Films with (010) faces: calculated ionisation energy, electron affinity and minimum direct gap

Using optB86b-vdW as implemented in VASP 6.6.1, we computed the ionisation energy, electron affinity and minimum direct gap of 12 films with (010) faces. The table below summarizes these values. The crystal structures used here had been relaxed beforehand with a different method, PBEsol.

| crystal | crystal structure | film | ionisation energy (eV) | electron affinity (eV) | minimum direct gap (eV) |
|---|---|---|---|---|---|
| CsHClF(010) | Ima2 | 10.3 Å | 6.724 | 1.9 | 4.8 |
| Ge2SiN4(010) | P2_1/m | 7.6 Å | 6.084 | 5.2 | 0.9 |
| CsPbBr3(010) | Pnma | 9.1 Å | 6.009 | 2.8 | 3.2 |
| BaCSNCl(010) | P2_1/m | 9.1 Å | 5.818 | 1.9 | 4.1 |
| Ga3InN4(010) | Cm | 4.9 Å | 5.622 | 4.8 | 0.8 |
| Ga2Se3(010) | Cc | 17.5 Å | 5.474 | 4.2 | 1.2 |
| MgZnO2(010) | Pmc2_1 | 16.8 Å | 5.309 | 3.6 | 1.7 |
| Mg2SeS(010) | Pmmn | 21.3 Å | 5.106 | 3.1 | 2.2 |
| Ge2TeS(010) | Cm | 11.9 Å | 4.927 | 4.2 | 0.8 |
| Mg2SnS3(010) | Immm | 11.0 Å | 4.601 | 2.8 | 2.0 |
| GeSnTe2(010) | Cm | 8.6 Å | 4.596 | 4.2 | 0.6 |
| SiGe3(010) | Imm2 | 19.6 Å, H-capped | 4.364 | 4.2 | 0.2 |

Of all the entries, CsHClF(010) reaches the largest minimum direct gap, 4.8 eV, whereas SiGe3(010) shows the smallest, 0.2 eV. There is a broad tendency for the minimum direct gap to be smaller in crystals whose electron affinity is larger. An exception is Ge2SiN4(010): its electron affinity is larger than that of SiGe3(010) (5.2 eV against 4.2 eV), yet its minimum direct gap is larger (0.9 eV against 0.2 eV).